Below are 8 tin-doped crystals that contain germanium with their substitution energy and gap between filled and empty levels. All values were calculated with PBEsol in VASP 6.6.1.

| crystal | crystal structure | defect | substitution energy (eV) | gap between filled and empty levels (eV) |
|---|---|---|---|---|
| Si3Ge3N8 | P3 | Sn-doped, cell of 28 atoms | 1.4 | 3.04 |
| Si4Ge | R3m | Sn-doped, cell of 30 atoms | 0.5 | 0.36 |
| MnGeO3 | R-3 | Sn-doped, cell of 40 atoms | 0.5 | 0.80 |
| Si7Ge | Pm | Sn-doped, cell of 32 atoms | 0.5 | 0.15 |
| Si7Ge3 | R3m | Sn-doped, cell of 30 atoms | 0.4 | 0.32 |
| SiGe | Imm2 | Sn-doped, cell of 30 atoms | 0.4 | 0.33 |
| Ge | P6_3/mmc | Sn-doped, cell of 36 atoms | 0.2 | 0.00 |
| GeBiSbTe4 | – | Sn-doped, sheet, cell of 28 atoms | -0.2 | 0.00 |

There is a general tendency for the substitution energy to be higher where the gap between filled and empty levels is larger. Sn-doped SiGe goes against this: its gap between filled and empty levels is larger than that of Sn-doped Si7Ge (0.33 eV against 0.15 eV), yet its substitution energy is lower (0.4 eV against 0.5 eV).

For clarity, the defects are neutral and their energies assume atoms are exchanged with the pure elements.